### Point defects in crystals that contain carbon: maximum shift of a host atom, outward shift of the neighbours and density of states near the Fermi level

The table lists the calculated maximum shift of a host atom, outward shift of the neighbours and density of states near the Fermi level of 7 point defects in crystals that contain carbon, obtained with GFN1-xTB in tblite.

```
crystal     crystal structure                                                               defect  max. shift of a host atom (Å)  mean outward shift of neighbours (Å)  DOS within 0.4 eV of the Fermi level (states/eV per atom)
Si2GeC                   P3m1  C vacancy, +2% biaxial strain in the (0001) plane, cell of 35 atoms                            1.3                                  -0.3                                                       0.20
Si4Ge2SnC3               P3m1                            C vacancy (site 2 of 3), cell of 29 atoms                            1.1                                  -0.2                                                       0.16
Si3GeSnC3                P3m1                           Si vacancy (next to 4 C), cell of 31 atoms                            0.3                                   0.2                                                       0.19
Ge3C                      R3m                                   Ge-on-C antisite, cell of 28 atoms                            0.6                                   0.3                                                       0.23
Si6GeSnC6                 R3m                           Si vacancy (site 3 of 6), cell of 41 atoms                            0.4                                   0.3                                                       0.21
TaSi5C6                  P3m1                           Si vacancy (site 2 of 5), cell of 47 atoms                            0.6                                   0.4                                                       0.27
Ge4SnC3                  P3m1                            C vacancy (site 3 of 3), cell of 31 atoms                            0.4                                   0.4                                                       0.21
```

A higher density of states near the Fermi level tends to go with a larger outward shift of the neighbours. The tendency does not hold for the Ge-on-C antisite in Ge3C and the C vacancy in Ge4SnC3: the density of states near the Fermi level of the Ge-on-C antisite in Ge3C is higher (0.23 states/eV per atom against 0.21 states/eV per atom), while its outward shift of the neighbours is smaller (0.3 Å against 0.4 Å). The mean density of states near the Fermi level is 0.19 states/eV per atom for the 4 crystals that contain tin and 0.23 states/eV per atom for the remainder.